### Calculated values of Young's modulus, mean nearest-neighbour distance and elastic constant C12 across crystals of three elements

We compute the Young's modulus, mean nearest-neighbour distance and elastic constant C12 of 7 crystals of three elements with HSE06, using the unnamed plane-wave code, and collect the results in the table below. The mean atomic mass does not come from the calculations but follows directly from the formula.

| crystal | structure | mean atomic mass (u) | Young's modulus (GPa) | mean nearest-neighbour distance (Å) | C12 (GPa) |
|---|---|---|---|---|---|
| Pt2WMo | P4/mmm | 167 | 422.46 | 2.6928 | 58.3 |
| Mg2Cd3Te5 | I-4m2 | 102 | 37.97 | 2.8157 | 21.9 |
| CdGeSe2 | P4/mmm | 86 | 93.89 | 2.8176 | 55.1 |
| YTaN2 | P6_3/mmc | 74 | 450.86 | 2.2611 | 147.5 |
| WMo3N4 | P-3m1 | 66 | 621.31 | 2.1419 | 248.7 |
| TiAl10W | P312 | 42 | 187.18 | 2.7607 | 79.2 |
| LiCo2Si | Heusler | 38 | 350.83 | 2.3305 | 107.2 |

- With 248.7 GPa, WMo3N4 reaches the highest elastic constant C12 of the set. Mg2Cd3Te5 marks the other end with 21.9 GPa.
- The elastic constant C12 and the mean nearest-neighbour distance run in opposite directions: where the elastic constant C12 is higher, the mean nearest-neighbour distance is usually smaller.
- CdGeSe2 and Mg2Cd3Te5 illustrate a departure: the elastic constant C12 is 55.1 GPa for CdGeSe2 and 21.9 GPa for Mg2Cd3Te5, but the mean nearest-neighbour distance of CdGeSe2 (2.8176 Å) is larger than that of Mg2Cd3Te5 (2.8157 Å).